Calculations with PBE, run in VASP, supplied the Poisson's ratio, c-axis Drude plasma energy, Debye temperature and elastic constant C12 of the 7 crystals of space group P6/mmm collected in the table below.

| crystal | Poisson's ratio | c-axis Drude plasma energy (eV) | elastic Debye temperature (K) | C12 (GPa) |
|---|---|---|---|---|
| VB2 | 0.1686 | 6.5 | 1134 | 120.61 |
| MgB2 | 0.1827 | 6.8 | 1040 | 53.91 |
| ZrB2 | 0.1328 | 4.2 | 929 | 54.39 |
| NbB2 | 0.2117 | 8.5 | 859 | 119.97 |
| TaB2 | 0.2306 | 9.3 | 638 | 147.23 |
| TlBi2 | 0.3547 | 8.2 | 116 | 48.35 |
| HgBi2 | 0.3632 | 8.1 | 115 | 41.79 |

Of all the crystals listed, TaB2 has the highest c-axis Drude plasma energy, namely 9.3 eV, and ZrB2 the lowest, namely 4.2 eV. As a rule, crystals with a higher c-axis Drude plasma energy here also have a higher Poisson's ratio, though the pattern is not without exceptions. NbB2 and HgBi2 go against the tendency: NbB2 has the higher c-axis Drude plasma energy of the two (8.5 eV against 8.1 eV), while its Poisson's ratio is lower (0.2117 against 0.3632). Replacing a single element with the next one down its group of the periodic table raises the c-axis Drude plasma energy at every step: VB2 6.5 eV, NbB2 8.5 eV, TaB2 9.3 eV.